**Computed distance to the site's neighbours and change in volume per atom for a set of point defects in crystals that contain platinum**

The table below collects the calculated distance to the site's neighbours and change in volume per atom of 13 point defects in crystals that contain platinum, obtained with EAM in LAMMPS.

| crystal | crystal structure | defect | mean distance to neighbours (Å) | change in volume (%) |
|---|---|---|---|---|
| CoNiPt | P4/nmm | 25% Pd | 2.619 | 0.78 |
| Co3Ni3Pt2 | P-4m2 | 8.33% Cu, +0.8% biaxial strain in the (001) plane | 2.554 | 0.07 |
| Cu3Pt | Cu3Au type | Ni-doped, cell of 32 atoms | 2.526 | -0.52 |
| Ni7Pt | C2/m | 7.14% Pd | 2.561 | 2.69 |
| Fe5Ni4Pt | Pmmm | 25% Co | 2.532 | 0.27 |
| TiPt8 | I4/mmm | 4.17% Ni | 2.737 | -1.15 |
| FeNiPdPt | Pmmm | 12.5% Co | 2.597 | -0.65 |
| TiPt3 | Cu3Au type | Al-doped, cell of 32 atoms | 2.807 | 0.11 |
| PtMo3 | Pm-3n | 12.5% Au | 2.833 | 0.40 |
| Cu4Ag3Pt | Pmm2 | 12.5% Pd | 2.717 | 1.08 |
| PdPt | R-3m | Cu-doped, cell of 32 atoms | 2.724 | -0.76 |
| Au3Pt5 | I4/mmm | Pd-doped, cell of 32 atoms | 2.797 | -0.51 |
| Fe4Ni7Pt5 | P-4m2 | 10% Ag | 2.591 | 1.21 |

Here the change in volume per atom and the distance to the site's neighbours appear to vary independently of each other. On average, the distance to the site's neighbours is 2.576 Å for the 6 crystals that contain nickel, against 2.734 Å for the rest. Of the crystals listed, PtMo3 with 12.5% Au has the largest distance to the site's neighbours, 2.833 Å, and Ni-doped Cu3Pt the smallest, 2.526 Å.